# Density and effective hole mass of crystals of space group Cmc2_1

We calculated the density and effective hole mass of 12 crystals of space group Cmc2_1 with r2SCAN, using VASP 6.6.1, and collected the results in the table. Calculations like these do not tell us whether all of these crystals can be made. Some of them exist only on paper.

| crystal | density (g/cm³) | hole mass (mₑ) |
|---|---|---|
| CdHg2S3 | 6.506 | 0.156 |
| AlGa2As3 | 4.750 | 0.204 |
| MgZnCd2O4 | 5.624 | 0.665 |
| Mg2CdSe2S | 3.761 | 0.582 |
| Cs2Se3 | 4.263 | 2.455 |
| Pb3IF5 | 7.672 | 1.640 |
| Al3As2P | 3.288 | 0.375 |
| Cd3TeSe2 | 5.574 | 0.265 |
| B3AsP2 | 3.810 | 0.320 |
| MgZnCdTeSe2 | 4.849 | 0.354 |
| Zn3TeS2 | 4.826 | 0.395 |
| Al2InN3 | 4.900 | 0.675 |

Start with the extremes: the density is highest for Pb3IF5, at 7.672 g/cm³, and lowest for Al3As2P, at 3.288 g/cm³. There is no clear tendency between density and effective hole mass among these crystals.